Listed below are 7 crystals of space group R-3c together with their band gaps. The values come from PBEsol+U calculations performed in VASP 6.6.1. All calculations start from structures relaxed with PBE. Unlike the other columns, the mean atomic mass is obtained from the formula rather than from the calculations.

| crystal | band gap (eV) | mean atomic mass (u) |
|---|---|---|
| LuAl7Au3 | 0.0 | 86.80 |
| GaBO3 | 3.7 | 25.71 |
| GdAl7Au3 | 0.0 | 85.18 |
| LaAl7Au3 | 0.0 | 83.52 |
| AlBO3 | 5.7 | 17.16 |
| ScBO3 | 4.1 | 20.75 |
| FeBO3 | 1.3 | 22.93 |

The 4 crystals that contain boron have a mean band gap of 3.7 eV, compared with 0.0 eV for the others. The mean atomic masses and band gaps broadly run against each other: where the mean atomic mass is higher, the band gap is mostly smaller. GaBO3 and FeBO3 run counter to this tendency. GaBO3 has the higher mean atomic mass of the two, 25.71 u against 22.93 u, but a larger band gap, 3.7 eV against 1.3 eV.